The table below lists density of states near the Fermi level and defect formation energy for 9 point defects in crystals that contain tin, all calculated at the PBEsol level with VASP.

```
crystal	crystal structure	defect	DOS within 0.4 eV of the Fermi level (states/eV per atom)	defect formation energy (eV)
Si4GeSn5	R3m	Li interstitial, cell of 31 atoms	0.24	-0.14
Si5GeSn2	R3m	Si-on-Ge antisite, cell of 32 atoms	0.08	0.05
Cu2SnBi	P-6m2	Bi-on-Sn antisite, cell of 32 atoms	0.37	0.18
Ni2CuAg3Sn2	Amm2	Ag vacancy (next to 4 Ag, 4 Ni and 4 Sn), cell of 31 atoms	0.51	0.35
Ca2GaSn	Amm2	Ga-on-Sn antisite, cell of 28 atoms	0.45	0.67
Ti3Sn	Cu3Au type	Ti vacancy, cell of 31 atoms	1.46	1.19
Li3Ag3Sn2	Pmm2	Sn interstitial, −1% biaxial strain in the (001) plane, cell of 33 atoms	0.24	1.66
Zr3Hf4Sn	Pmm2	Zr vacancy (site 3 of 3), cell of 31 atoms	1.03	1.86
Ta6GeSn	Pm-3	Ge vacancy, cell of 31 atoms	0.99	4.86
```

As a rule, a higher density of states near the Fermi level goes along with a higher defect formation energy in this table. Against this trend, the Ag vacancy in Ni2CuAg3Sn2 has a higher density of states near the Fermi level than the Sn interstitial in Li3Ag3Sn2 (0.51 states/eV per atom and 0.24 states/eV per atom), but its defect formation energy of 0.35 eV is lower than the 1.66 eV of the Sn interstitial in Li3Ag3Sn2. For defect formation energy, the range runs from -0.14 eV for the Li interstitial in Si4GeSn5 up to 4.86 eV for the Ge vacancy in Ta6GeSn. The defects are neutral, and their energies are for atoms exchanged with the pure elements.